Below we give the band gaps for 11 crystals of space group C2/m, as calculated with r2SCAN in the unnamed plane-wave code. The mean atomic mass does not come from the calculations but follows directly from the formula.

| crystal | band gap (eV) | mean atomic mass (u) |
|---|---|---|
| Te | 0.00 | 127.6 |
| Te3As2 | 0.57 | 106.5 |
| MoTe2 | 1.04 | 117.0 |
| PbS | 2.13 | 119.6 |
| TaBr5 | 2.28 | 96.7 |
| Li2MnO3 | 2.52 | 19.5 |
| TiO2 | 3.20 | 26.6 |
| P | 3.33 | 31.0 |
| N | 3.92 | 14.0 |
| HfSiO4 | 4.81 | 45.1 |
| AlCl3 | 5.90 | 33.3 |

The mean atomic mass and the band gap run in opposite directions: where the mean atomic mass is higher, the band gap is usually smaller. One exception is HfSiO4: its mean atomic mass is higher than that of Li2MnO3 (45.1 u against 19.5 u), yet its band gap is larger (4.81 eV against 2.52 eV).